## Results for crystals of three elements: densities of states near the Fermi level

Calculated values of densities of states near the Fermi level follow for 15 crystals of three elements. Method: PBE. Program: SIESTA. Before these calculations, the structures were relaxed with PBEsol. The mean atomic mass is not a calculated result. It follows from the formula.

| crystal | structure | mean atomic mass (u) | DOS within 0.2 eV of the Fermi level (states/eV per atom) |
|---|---|---|---|
| Ti5Al2C3 | R-3m | 32.93 | 0.305 |
| CoNiSi4 | R-3m | 38.33 | 0.179 |
| TiNiSi2 | P4/mmm | 40.68 | 0.475 |
| Zr2AlC | P6_3/mmc | 55.36 | 0.325 |
| ScVAs2 | R-3m | 61.44 | 0.913 |
| LaFeSi | P4/nmm | 74.28 | 0.894 |
| TiPtSi2 | Pmn2_1 | 74.78 | 0.353 |
| TiTa2N3 | P-6 | 75.30 | 0.239 |
| ZrTa3Si4 | Pmm2 | 93.30 | 0.438 |
| BaLaAg4 | F-43m | 117.95 | 0.857 |
| BaLaCd4 | F-43m | 120.98 | 0.680 |
| In2BiBr | Imm2 | 129.63 | 0.292 |
| IrRu4W | Amm2 | 130.06 | 0.826 |
| InAg2Au | P-3m1 | 131.88 | 0.287 |
| AgAuSn | I4mm | 141.18 | 0.269 |

No clear link between the mean atomic mass and the density of states near the Fermi level appears in these results. Mean density of states near the Fermi level: 0.810 states/eV per atom for the 3 crystals that contain lanthanum, 0.408 states/eV per atom for the rest.